The table lists elastic constant C44, Drude plasma energy and electron mean free path at 300 K for 8 crystals that contain ruthenium. All values were calculated with r2SCAN in the unnamed code.

```
crystal   structure  C44 (GPa)  Drude plasma energy (eV)  electron mean free path at 300 K (nm)
TaVRuW        F-43m         85                     3.239                                  19.37
AlAgPtRu      F-43m         88                     5.182                                   4.44
CuRu3         P-6m2         92                     6.731                                   7.03
Ta2RuW       P4/mmm         94                     4.129                                  20.51
TaNbRuW       F-43m         99                     3.519                                  16.11
GaRu      CsCl type        124                     7.584                                   5.88
AlGaRu2     Heusler        134                     7.269                                   6.98
IrRu         P4/mmm        286                    10.120                                   6.69
```

For the elastic constant C44, TaVRuW marks the low end of the table and IrRu the high end. The elastic constant C44 and the Drude plasma energy tend to rise together. The tendency does not hold for TaNbRuW and AlAgPtRu. TaNbRuW has a higher elastic constant C44 (99 GPa vs. 88 GPa). Its Drude plasma energy is nonetheless lower (3.519 eV vs. 5.182 eV).